**Calculated volume per atom and density: crystals of space group C2/c**

Calculated volume per atom and density are given here for 15 crystals of space group C2/c. The method is PBE, and the program is GPAW.

| crystal | volume per atom (Å³) | density (g/cm³) |
|---|---|---|
| ZnP2O6 | 12.03 | 3.424 |
| BaS2 | 30.16 | 3.697 |
| NiH2SeO5 | 10.76 | 3.767 |
| V2O5 | 10.68 | 4.041 |
| MgGeO3 | 11.39 | 4.225 |
| SbPO5 | 12.91 | 4.276 |
| NiP2 | 14.94 | 4.470 |
| TiSiGe | 15.17 | 5.422 |
| YTaSe4 | 25.14 | 6.449 |
| BiVO4 | 12.73 | 7.041 |
| Cu2PbO2 | 15.71 | 7.745 |
| PtP2 | 17.23 | 8.257 |
| TiTaNbN3 | 10.40 | 9.683 |
| RhRu2 | 13.84 | 12.200 |
| TaNbW2 | 16.95 | 15.714 |

In this table the volume per atom and the density show no clear relation. The density of a crystal follows from two quantities. These are the mean atomic mass and the volume per atom. Mass in u divided by volume in Å³, times 1.6605, gives the density in g/cm³.